Crystals of space group P-3m1 that contain oxygen: lattice parameter c and minimum direct gap

This table covers 6 crystals of space group P-3m1 that contain oxygen. Its columns give the lattice parameter c and minimum direct gap, computed with AM05 using VASP.

```
crystal     c (Å)  minimum direct gap (eV)
AlInCu2O4  11.538                    1.333
ScGaCu2O4  11.393                    1.560
Hf2TiO6     8.478                    1.975
GaInCu2O4  11.545                    1.013
AlGaCu2O4  11.369                    2.150
ScAlCu2O4  11.365                    2.225
```

Put the minimum direct gap next to the lattice parameter c. Where the minimum direct gap is larger, the lattice parameter c is mostly smaller. AlGaCu2O4 and Hf2TiO6 break the pattern. The minimum direct gap of AlGaCu2O4 is larger: 2.150 eV against 1.975 eV. But its lattice parameter c is larger: 11.369 Å against 8.478 Å.